Listed are 14 crystals that contain boron together with their mean nearest-neighbour distance, elastic constant C11 and elastic constant C13. The values were calculated in UPET 0.3.1 with PET-OMat-S.

| crystal | structure | mean nearest-neighbour distance (Å) | C11 (GPa) | C13 (GPa) |
|---|---|---|---|---|
| Na4BN2Cl | P4/mmm | 2.087 | 49.5 | 0 |
| AlGa2BAs4 | R3m | 2.331 | 125.4 | 34 |
| Pt5B | I4/mmm | 2.281 | 199.1 | 219 |
| Ga2InB3N6 | P3m1 | 1.705 | 254.1 | 97 |
| InBSbN | R3m | 1.901 | 158.0 | 36 |
| LaBC | I4mm | 1.813 | 120.6 | 17 |
| AlGa4BN6 | P3m1 | 1.849 | 200.0 | 94 |
| Al2In3BN6 | P31m | 1.832 | 252.4 | 83 |
| ScGaB2O6 | R-3 | 1.527 | 360.8 | 91 |
| Mg3BN3 | P4/mmm | 1.766 | 243.6 | 57 |
| Al2BAsP2 | I-4m2 | 2.245 | 165.7 | 66 |
| B4SbAs2P | P-42m | 2.066 | 239.2 | 63 |
| GaBP2 | P-4m2 | 2.122 | 214.8 | 70 |
| B4PN3 | P3m1 | 1.617 | 320.0 | 128 |

Taken as a whole, the data suggest that a higher elastic constant C11 is usually accompanied by a smaller mean nearest-neighbour distance. One departure from this pattern concerns GaBP2 and LaBC. The elastic constant C11 of GaBP2 is higher (214.8 GPa against 120.6 GPa), while its mean nearest-neighbour distance is larger (2.122 Å against 1.813 Å).